### Results for films that contain silicon: work function and density of states near the Fermi level

The values in the table come from PBEsol calculations in SIESTA and give the work function and density of states near the Fermi level of 20 films that contain silicon. A relaxation with PBE provides the crystal structures used here.

```
crystal           crystal structure    film  work function (eV)  DOS within 0.2 eV of the Fermi level (states/eV per atom)
TiNbSi2(100)                   Immm   5.4 Å                3.88                                                      0.897
Ta2Si(101)                   I4/mcm   3.9 Å                4.05                                                      0.861
WMoSi2Ge2(110)                 P4mm   4.6 Å                4.52                                                      0.785
Ti2SiC(100)                  Pmn2_1   4.5 Å                3.66                                                      0.728
HfTiSi2Ge2(100)                  C2   4.4 Å                4.19                                                      0.652
SrSi(001)                      Cmcm   8.1 Å                2.46                                                      0.640
TiNbSi4(010)                   Amm2   5.3 Å                4.37                                                      0.637
ZrTiSi2(010)                 Pmc2_1  15.5 Å                3.51                                                      0.635
PdPtSi2(010)                 P2_1/m   3.6 Å                4.94                                                      0.634
MnSi(001)                     P2_13   6.8 Å                4.20                                                      0.611
NiPdSi2(010)                 Pmc2_1   5.9 Å                4.22                                                      0.570
CoSi2(111)                 fluorite  15.5 Å                5.06                                                      0.482
NbReSi4(100)                   C2/m  11.9 Å                4.99                                                      0.473
NiPtSiGe(010)                Pmc2_1  18.0 Å                4.61                                                      0.408
Ni2SiGe(110)                   Pmm2   4.6 Å                4.73                                                      0.405
WSi2(101)                    I4/mmm  14.9 Å                5.01                                                      0.372
PdPtSiGe(010)                P2_1/m   7.2 Å                4.63                                                      0.357
W2MoSi6(100)                   C2/m  15.7 Å                4.47                                                      0.338
Pd4Pt2Si2Ge(110)               Amm2   6.9 Å                4.74                                                      0.317
Si6GeC(11-20)                  P3m1   5.5 Å                4.89                                                      0.279
```

The work function and the density of states near the Fermi level largely run against each other: a larger work function usually comes with a lower density of states near the Fermi level. PdPtSi2(010) and W2MoSi6(100) go against this tendency: PdPtSi2(010) has the larger work function (4.94 eV against 4.47 eV), yet its density of states near the Fermi level is higher (0.634 states/eV per atom against 0.338 states/eV per atom).

The same happens for WMoSi2Ge2(110) and ZrTiSi2(010). Here WMoSi2Ge2(110) has the larger work function of the two, 4.52 eV against 3.51 eV for ZrTiSi2(010), and yet its density of states near the Fermi level is higher, at 0.785 states/eV per atom compared with 0.635 states/eV per atom. The work function ranges from 2.46 eV for SrSi(001) to 5.06 eV for CoSi2(111).